We calculated the formation energy, volume per atom and maximum atomic spin moment of 16 crystals of space group Cmcm. The method was PBE, and the program was VASP. The results fill the table below.

\begin{tabular}{lrrr}
\hline
crystal & formation energy (eV/atom) & volume per atom (Å³) & max. spin moment of an atom (μB) \\
\hline
FeB & -0.38 & 8.02 & 1.4 \\
CoW3B3 & -0.45 & 10.39 & 0.0 \\
Sc2Al3Fe4B3 & -0.40 & 12.37 & 0.5 \\
CrCo2GeC & 0.01 & 10.86 & 1.7 \\
HfV2Sb3 & -0.15 & 20.15 & 0.5 \\
Y2MnAl9Ir2 & -0.69 & 16.84 & 2.3 \\
Fe2ReSi7 & -0.27 & 13.38 & 0.6 \\
CoRuH3 & 0.23 & 6.93 & 1.4 \\
V2Al4Au & -0.17 & 15.28 & 0.0 \\
Y2V2Al7Rh3 & -0.63 & 16.73 & 1.1 \\
Ta3Ni4B7 & -0.56 & 9.38 & 0.0 \\
NbCrO4 & -2.31 & 12.93 & 2.8 \\
Zn2Al4Co & -0.15 & 15.05 & 0.0 \\
CoMo3B3 & -0.51 & 10.29 & 0.0 \\
Y3Cr2Si3 & -0.54 & 19.63 & 2.4 \\
Sr3CoC7 & 0.27 & 15.21 & 1.2 \\
\hline
\end{tabular}

HfV2Sb3 has the largest volume per atom in the table, at 20.15 Å³. CoRuH3 has the smallest, at 6.93 Å³. Does the volume per atom follow the maximum atomic spin moment here? Not in any clear way.